### Computed band gaps for crystals that contain calcium

This table brings together 14 crystals that contain calcium and their band gaps. The numbers come from TPSS calculations run in VASP. All calculations start from crystal structures relaxed with r2SCAN. Unlike the other columns, the mean atomic mass needs no calculation: it comes straight from the formula.

\begin{tabular}{lrr}
\hline
crystal & band gap (eV) & mean atomic mass (u) \\
\hline
CaTiO3 (I4/mcm) & 2.43 & 27 \\
Ca6SiSnO2 (P4/mmm) & 0.00 & 42 \\
SrCaHf2O6 (P4/mmm) & 3.85 & 58 \\
Ca2Mn3O8 (C2/m) & 1.21 & 29 \\
Ca2VO4 (I4/mmm) & 0.00 & 28 \\
SrCaTi2O6 (P4/mmm) & 1.95 & 32 \\
BaCaHf2O6 (Amm2) & 3.90 & 63 \\
Ca2PbO4 (Pbam) & 1.68 & 50 \\
SrCaSn2O6 (P4/mmm) & 1.79 & 46 \\
SrCaZrSnO6 (F-43m) & 4.06 & 43 \\
Ca2As5P (Cm) & 0.00 & 61 \\
SrCaNb2O6 (P4/mmm) & 0.00 & 41 \\
CaAs3 (C2/m) & 0.00 & 66 \\
CaPd2As2 (I4/mmm) & 0.00 & 81 \\
\hline
\end{tabular}

If we split the table, the 11 crystals that contain oxygen come to a mean band gap of 1.90 eV, against 0.00 eV for all others. Knowing the mean atomic mass of a crystal here tells you little about its band gap.